**Change in volume per atom, distance to the site's neighbours and substitution energy of copper-doped crystals**

This table holds calculated change in volume per atom, distance to the site's neighbours and substitution energy for 9 copper-doped crystals. The method is MACE-MPA-0, and the program is MACE.

```
crystal	crystal structure	defect	change in volume (%)	mean distance to neighbours (Å)	substitution energy (eV)
FeCoPd2	Pmmm	Cu-doped, cell of 32 atoms	-0.14	2.70	0.005
FeNiPt2	P4/mmm	Cu-doped, cell of 32 atoms	-0.21	2.70	0.265
Ti3Ni4	R-3	Cu-doped, cell of 28 atoms	0.49	2.69	0.632
Sn	diamond	Cu-doped, cell of 32 atoms	-1.84	2.59	0.699
CdS	R3m	Cu-doped, −0.75% biaxial strain in the (111) plane, cell of 32 atoms	-1.28	2.32	0.890
Li3FeN2	Ibam	Cu-doped, cell of 24 atoms	0.56	2.30	1.607
CaH2	Pnma	Cu-doped, cell of 24 atoms	-0.92	2.28	2.866
Mg3CdO4	P-4m2	Cu-doped, cell of 32 atoms	0.14	2.03	4.533
Hf3N4	I-43d	Cu-doped, cell of 28 atoms	-0.04	2.38	6.923
```

Crystals with a larger distance to the site's neighbours mostly have a lower substitution energy. Cu-doped Li3FeN2 and Cu-doped Hf3N4 are one counterexample. The distance to the site's neighbours of Cu-doped Hf3N4 (2.38 Å) is larger than that of Cu-doped Li3FeN2 (2.30 Å), but the substitution energy of Cu-doped Hf3N4 (6.923 eV) is higher than that of Cu-doped Li3FeN2 (1.607 eV). Split the table: 3 crystals contain iron. Their mean substitution energy is 0.626 eV, against 2.757 eV for the rest.

These are neutral defects. Atoms removed or added are exchanged with the pure elements.